### Ionisation energy, electron affinity and band gap of films that contain silver from calculation

We calculate the ionisation energy, electron affinity and band gap of 15 films that contain silver with HSE06@PBE, using GPAW, and collect the results in the table below. All calculations use geometries relaxed beforehand with PBEsol.

```
crystal           crystal structure                     film  ionisation energy (eV)  electron affinity (eV)  band gap (eV)
Ag3SnP7(010)                 P2_1/m                   16.5 Å                     5.5                   4.845          0.612
AlAgSe2(110)                  I-42d                    8.4 Å                     6.5                   3.740          2.727
Ba2AgSb(110)                Heusler                   11.6 Å                     2.9                   2.438          0.446
Ag2CO3(001)                  P2_1/m                   14.8 Å                     7.3                   5.127          2.183
AlAgO2(11-20)              P6_3/mmc                    4.3 Å                     6.3                   3.414          2.858
AgGaS2(110)                   I-42d                   12.0 Å                     6.8                   4.017          2.747
AgHF2(11-20)                   R-3m                    7.4 Å                     7.6                   3.707          3.923
CsAgCl2(001)                      –  11 Å, Ag at the surface                     6.6                   2.271          4.304
LiAgF2(11-20)              P6_3/mmc                    7.3 Å                     7.7                   4.158          3.575
InAgS2(110)                   I-42d                    6.2 Å                     6.6                   4.052          2.517
KAgO2(010)                   P2_1/c                    7.4 Å                     5.3                   3.727          1.581
Ag2IBr(11-20)                   R3m                    4.5 Å                     6.3                   3.082          3.243
LaAgF4(11-20)                  R-3m                    4.1 Å                     8.1                   2.597          5.462
LaZnAgAs2(11-20)               P3m1                    6.4 Å                     4.1                   3.130          0.967
Li3AgPCl(11-20)                 R3m                   10.6 Å                     4.9                   2.653          2.291
```

The ionisation energy ranges from 2.9 eV for Ba2AgSb(110) up to 8.1 eV for LaAgF4(11-20). Sort the table by ionisation energy, and the band gap mostly increases along with it. Compare Ag2CO3(001) and Ag2IBr(11-20): the ionisation energy is 7.3 eV for Ag2CO3(001) and 6.3 eV for Ag2IBr(11-20), while the band gap is 2.183 eV and 3.243 eV. So Ag2CO3(001) has the higher ionisation energy but a smaller band gap. Another exception appears for InAgS2(110) and AlAgO2(11-20). The ionisation energy of InAgS2(110) is higher than that of AlAgO2(11-20), at 6.6 eV versus 6.3 eV, but InAgS2(110) has a smaller band gap: 2.517 eV compared with 2.858 eV. The 3 crystals that contain fluorine have a mean ionisation energy of 7.8 eV. The others average 5.8 eV.